Calculated values of lattice parameter a and lattice parameter b for crystals of space group Ima2 that contain selenium

For 8 crystals of space group Ima2 that contain selenium, the lattice parameter a and lattice parameter b were calculated with r2SCAN, using the unnamed plane-wave code. The results are collected in the following table.

```
crystal    a (Å)  b (Å)
InTlTeSe   7.070  8.472
GaInTeSe   6.521  8.401
ZnCd3SeS3  8.212  8.247
InCuSe2    8.209  8.220
YInTeSe    7.670  8.172
Tl2SeS     6.989  8.027
InSbTeSe   7.597  7.675
PbSeS      7.678  6.361
```

Among the crystals of the table, InTlTeSe had the largest lattice parameter b, at 8.472 Å, and PbSeS the smallest, at 6.361 Å. Between the lattice parameter b and the lattice parameter a, no clear relation could be made out for these crystals. Crystals that contain indium, of which there were 5, had a mean lattice parameter b of 8.188 Å, compared with 7.545 Å for all others. Such calculations left open whether all these crystals could be made. Some of them had never existed except on paper.